For each of 8 elemental crystals, the bulk modulus and density of states near the Fermi level were calculated with optB86b-vdW using VASP 6.6.1 and are given in the table below.

| crystal | bulk modulus (GPa) | DOS within 0.2 eV of the Fermi level (states/eV per atom) |
|---|---|---|
| Os (hcp) | 420.6 | 0.6 |
| W (bcc) | 322.2 | 0.5 |
| Pt (fcc) | 268.3 | 1.9 |
| Ni (fcc) | 211.3 | 1.7 |
| Ta (bcc) | 205.3 | 1.3 |
| Pd (fcc) | 189.4 | 2.2 |
| Pd (hcp) | 186.3 | 2.4 |
| Ag (fcc) | 107.6 | 0.3 |

Sorting by density of states near the Fermi level gives no clear ordering of the bulk modulus. The bulk modulus is highest for Os, at 420.6 GPa, and lowest for Ag, at 107.6 GPa. For the 4 crystals that have the fcc structure, the mean bulk modulus is 194.2 GPa, compared with 283.6 GPa for the others.